## Data on densities of states near the Fermi level for crystals that contain zinc

The table below holds the densities of states near the Fermi level of 6 crystals that contain zinc, obtained from optB88-vdW calculations performed in CP2K. The crystal structures were relaxed beforehand with PBEsol. Unlike the other columns, the mean atomic mass comes directly from the formula, not from the calculations.

| crystal | structure | mean atomic mass (u) | DOS within 0.2 eV of the Fermi level (states/eV per atom) |
|---|---|---|---|
| Mg2ZnHgS4 | P4mm | 55.4 | 0.083 |
| ZnPt3 | Cu3Au type | 162.7 | 0.901 |
| Mg2ZnGeS4 | P4mm | 39.4 | 0.049 |
| Zn2CuAuGe2 | R3m | 89.4 | 0.305 |
| Zn2Al3 | Immm | 42.3 | 0.345 |
| TiZnPd2 | Heusler | 81.5 | 0.787 |

Crystals with a higher density of states near the Fermi level tend to have a higher mean atomic mass as well. The trend does not hold for Zn2Al3 and Mg2ZnHgS4. Although the density of states near the Fermi level of Zn2Al3 is higher (0.345 states/eV per atom versus 0.083 states/eV per atom), its mean atomic mass, 42.3 u, is lower than that of Mg2ZnHgS4, 55.4 u. At the extremes of density of states near the Fermi level lie ZnPt3, with 0.901 states/eV per atom, and Mg2ZnGeS4, with 0.049 states/eV per atom.